**Ionisation energy and minimum direct gap of sheets that contain iodine**

The table below lists the ionisation energy and minimum direct gap of 8 sheets that contain iodine, which I calculated with r2SCAN+rVV10 in VASP. All structures had been relaxed with r2SCAN+D3(BJ) first, and the calculations here were done on those.

| crystal | form | ionisation energy (eV) | minimum direct gap (eV) |
|---|---|---|---|
| ThTe2I2 | 2 layers | 5.7 | 1.4 |
| InTeI | single layer | 6.1 | 1.9 |
| ZrIN | 2 layers | 6.1 | 1.7 |
| PbI2 | 3 layers | 6.5 | 2.7 |
| LaIO | 2 layers | 6.8 | 3.8 |
| MgZnI4 | single layer | 6.6 | 2.8 |
| SbAsI6 | single layer | 6.2 | 2.3 |
| SnPbI6 | 2 layers | 6.4 | 1.1 |

There was a general tendency for a larger minimum direct gap to go with a higher ionisation energy. This did not hold for InTeI compared with SnPbI6. With a larger minimum direct gap of 1.9 eV against 1.1 eV, InTeI still had a lower ionisation energy, 6.1 eV against 6.4 eV. LaIO had the highest ionisation energy in the table (6.8 eV), and ThTe2I2 had the lowest ionisation energy (5.7 eV).